Computed values: bulk modulus, density, shear modulus and longitudinal speed of sound of crystals of space group P31m

Here we look at 16 crystals of space group P31m. For each one, the table gives the bulk modulus, density, shear modulus and longitudinal speed of sound as calculated with MACE-MPA-0 using MACE.

```
crystal	bulk modulus (GPa)	density (g/cm³)	shear modulus (GPa)	longitudinal speed of sound (km/s)
Zn6Te5O	50.3	5.64	21	3.73
Mg3Zn2CdSe6	47.3	4.12	19	4.18
Ga3B2SbAs3N3	71.4	5.57	31	4.49
Mg2Zn3CdS6	61.1	3.43	24	5.20
Al3Ga2InN6	167.9	4.91	97	7.79
Zn6Te5Se	47.4	5.34	21	3.77
Si3Ge2PbC6	171.0	5.60	101	7.39
Al3B3Sb2PN3	92.2	4.31	45	5.93
Zn6Te5S	47.3	5.24	21	3.80
Sc3Al3Ga5BN12	155.8	4.48	55	7.15
Ga6PN5	114.6	5.54	70	6.14
Al5InN6	176.3	4.05	99	8.73
Al3B3SbP2N3	100.5	3.68	55	6.87
Ti5SiC6	174.7	3.98	83	8.46
Na6Te5O	19.6	3.46	6	2.80
Nb5SiC6	227.9	6.11	66	7.18
```

The highest density belongs to Nb5SiC6, at 6.11 g/cm³. At the other end sits Mg2Zn3CdS6, whose density of 3.43 g/cm³ is the lowest in the table. Comparing bulk modulus and density in this table, no clear relation between the two appears. Here is a series in which only one element moves down its group: Zn6Te5O 5.64 g/cm³, Zn6Te5S 5.24 g/cm³, Zn6Te5Se 5.34 g/cm³. The density neither rises nor falls all the way through.

These results do not tell us which of the crystals can be made. Some of them have only ever existed on paper.